### Crystals of two elements: density and mean nearest-neighbour distance

Calculated density and mean nearest-neighbour distance are given for 18 crystals of two elements, using LAK as implemented in VASP. Mean atomic masses follow directly from the chemical formulae and were not computed.

| crystal | structure | density (g/cm³) | mean atomic mass (u) | mean nearest-neighbour distance (Å) |
|---|---|---|---|---|
| SiC | R-3m | 3.009 | 20.0 | 1.769 |
| V2O5 | Pmmn | 3.397 | 26.0 | 1.714 |
| CoB | CsCl type | 7.589 | 34.9 | 2.148 |
| ZnS | P6_3mc | 3.978 | 48.7 | 2.362 |
| GaP | R-3m | 3.936 | 50.3 | 2.306 |
| SnF2 | P4_12_12 | 4.829 | 52.2 | 2.110 |
| BaF2 | fluorite | 4.839 | 58.4 | 2.693 |
| ZrS | NiAs type | 5.590 | 61.6 | 2.672 |
| Ge5Sn | Imm2 | 5.066 | 80.3 | 2.539 |
| MoGe | P2_13 | 8.836 | 84.3 | 2.506 |
| Mg2Pb | CdI2 type | 5.346 | 85.3 | 3.212 |
| AgBr | rock salt | 5.962 | 93.9 | 2.968 |
| GeSn | zinc blende | 5.191 | 95.7 | 2.709 |
| ZrCd | P4/nmm | 7.199 | 101.8 | 3.131 |
| Hf4Al3 | P6/mmm | 9.652 | 113.6 | 2.788 |
| SnSb | P4/mmm | 6.389 | 120.2 | 3.137 |
| TaGe | I-4m2 | 11.465 | 126.8 | 2.609 |
| CsI | CsCl type | 4.369 | 129.9 | 4.003 |

Mean nearest-neighbour distances range from 1.714 Å for V2O5 to 4.003 Å for CsI. Where the mean nearest-neighbour distance is larger, the mean atomic mass is usually higher too. For Mg2Pb and TaGe, the trend is reversed: 3.212 Å against 2.609 Å in mean nearest-neighbour distance, but 85.3 u against 126.8 u in mean atomic mass, so the mean atomic mass of Mg2Pb is lower.